### Crystals with the fluorite structure compared by band gaps

For 9 crystals with the fluorite structure, we calculated the band gaps with r2SCAN, using Quantum ESPRESSO, and collect the results here. Before these calculations, the crystal structures were relaxed with PBE. No calculation is needed for the mean atomic mass, which the formula fixes.

```
crystal  mean atomic mass (u)  band gap (eV)
ScH2                    15.66          0.000
BeF2                    15.67          7.186
MgF2                    20.77          7.085
CaF2                    26.02          7.789
FeSi2                   37.34          0.000
NiSi2                   38.29          0.000
SrF2                    41.87          7.364
BaF2                    58.44          7.218
WSi2                    80.00          0.000
```

The series BeF2 7.186 eV, MgF2 7.085 eV, CaF2 7.789 eV, SrF2 7.364 eV, BaF2 7.218 eV shows no steady trend in band gap down the group. In this table, band gap and mean atomic mass show no clear relation.